Table of densities of states near the Fermi level for crystals that contain iridium

We calculate the densities of states near the Fermi level of 20 crystals that contain iridium with r2SCAN, using VASP 6.6.1, and collect the results in the table below. Before these calculations, another method, PBEsol, relaxed the structures. The column with the mean atomic mass follows from the formula and does not depend on the calculations.

```
crystal,mean atomic mass (u),DOS within 0.2 eV of the Fermi level (states/eV per atom)
CuIr (P3m1),128,0.79
Al4Ir3 (C2/m),98,0.40
CoIr2Ru2 (R3m),129,0.97
Al4CuIr (Cmmm),61,0.34
ZrIr3Si3Ge (Pm),103,0.27
BaIr2B2 (I4/mmm),109,0.23
IrWO4 (Cmmm),73,0.23
NiPt2IrSi4 (Pm),94,0.23
CoIr2Ru3 (P-3m1),124,0.98
Fe2Ni2Ir5Si (P4/mmm),122,1.06
CoIr (R-3m),126,1.18
Ti2Ta2NbIr5 (P4/mmm),151,0.71
Ni2IrMoSi4 (Pm),65,0.27
Dy2NiIr (Heusler),144,3.45
PtIrSiGe (Pmn2_1),122,0.13
TiIrO4 (Cmmm),51,0.37
PtIrSi (Pm),138,0.54
PtIr (P-3m1),194,1.42
NiPd2IrSi2 (P3m1),87,0.35
Al4NiPtIr2 (Pm),93,0.43
```

As the density of states near the Fermi level rises, the mean atomic mass tends to rise too. The tendency breaks for TiIrO4 and PtIrSiGe. With 0.37 states/eV per atom against 0.13 states/eV per atom, the density of states near the Fermi level of TiIrO4 is higher, yet its mean atomic mass (51 u) is lower than that of PtIrSiGe (122 u).